# Calculated values: density and mean nearest-neighbour distance of crystals of space group R3m

In the following table, 7 crystals of space group R3m are compared by their density and mean nearest-neighbour distance, as calculated with MACE-MPA-0 in MACE 0.3.16. The mean atomic mass is not a calculated result but follows directly from the chemical formula.

```
crystal     density (g/cm³)  mean atomic mass (u)  mean nearest-neighbour distance (Å)
LuTlTeSe              7.718                 146.5                                 3.04
Ge2TeSe               5.654                  88.0                                 2.77
GaIn4As3P2            4.946                  81.6                                 2.59
Al4GaSbAs4            4.072                  59.9                                 2.49
Si4Ge5Sn              4.269                  59.4                                 2.43
GaB3SbP3              4.334                  39.6                                 2.08
ScGe3H3O6             3.275                  27.8                                 1.42
```

- Across the table, the mean atomic mass is usually higher where the density is higher.
- Against this tendency, the mean atomic mass of GaB3SbP3 is lower than that of Al4GaSbAs4, 39.6 u as opposed to 59.9 u, even though GaB3SbP3 has the higher density of the two (4.334 g/cm³ as opposed to 4.072 g/cm³).
- Although its atoms are heavier, Al4GaSbAs4 is the less dense of the two, because they take up more room: 24.43 Å³ per atom against 15.18 Å³ for GaB3SbP3.
- The highest density belongs to LuTlTeSe (7.718 g/cm³), the lowest to ScGe3H3O6 (3.275 g/cm³).

From calculations alone, it cannot be told whether all of these crystals can be made, and a number of them exist only on paper.